Calculations with PBEsol+U in ABINIT 10.8.3 provided the maximum atomic spin moments for the 13 crystals of two elements in the following table. Geometries come from an earlier relaxation with PBEsol. From the formula alone follows the mean atomic mass, so this column is not a calculated result.

| crystal | structure | mean atomic mass (u) | max. spin moment of an atom (μB) |
|---|---|---|---|
| GdCd | CsCl type | 134.83 | 7.24 |
| GdAg | CsCl type | 132.56 | 7.20 |
| VO2 | P4_2/mnm | 27.65 | 1.10 |
| V2O3 | R-3c | 29.98 | 1.84 |
| Gd2O3 | P-3m1 | 72.50 | 6.99 |
| EuB6 | Pm-3m | 30.97 | 6.79 |
| EuS | rock salt | 92.01 | 6.82 |
| EuSe | rock salt | 115.47 | 6.84 |
| EuTe | rock salt | 139.78 | 6.86 |
| VO | rock salt | 33.47 | 2.40 |
| VO2 | Pnma | 27.65 | 1.06 |
| EuO | rock salt | 83.98 | 6.83 |
| GdN | rock salt | 85.63 | 7.03 |

At 7.24 μB, the maximum atomic spin moment of GdCd is the largest in the table, while VO2 (Pnma) has the smallest, 1.06 μB. There is a tendency for the maximum atomic spin moment to be larger where the mean atomic mass is higher. One case against the tendency: EuS, with a higher mean atomic mass than Gd2O3 (92.01 u against 72.50 u), has a maximum atomic spin moment of 6.82 μB, which is smaller than the 6.99 μB of Gd2O3. A mean maximum atomic spin moment of 1.60 μB holds for the 4 crystals that contain vanadium, against 6.96 μB for all others. The maximum atomic spin moment shows no steady trend along EuO 6.83 μB, EuS 6.82 μB, EuSe 6.84 μB, EuTe 6.86 μB, where a single element is replaced by the next one down its group.